Crystals that contain osmium: Debye temperature and longitudinal speed of sound

We calculated the Debye temperature and longitudinal speed of sound of 14 crystals that contain osmium with PET-MAD-S 1.6, using UPET 0.3.1. The table shows the results.

```
crystal,structure,elastic Debye temperature (K),longitudinal speed of sound (km/s)
Al4RuOs,P2_1/c,493.59,6.19
RuOsAs4,P2/m,452.74,5.74
OsAs2,Pnnm,444.50,5.58
OsSi,CsCl type,444.41,5.56
OsSe2,Pnnm,399.20,5.45
TiOs,CsCl type,365.78,5.04
OsBiP,Pmn2_1,345.09,4.74
Cd3Os4Si3,C2/m,323.54,4.62
Ta4Ru3Os,C2,322.67,4.60
ZrOs,CsCl type,304.18,4.53
LuYCuOs,F-43m,228.44,3.73
Hg3Os4Si3,C2/m,224.08,3.70
LuYAgOs,F-43m,212.97,3.55
LaOs4Bi12,Im-3,204.57,3.35
```

The ranking by Debye temperature and the ranking by longitudinal speed of sound are identical for all crystals in the table. The 3 crystals that contain ruthenium have a mean Debye temperature of 423.00 K, while the others have one of 317.89 K.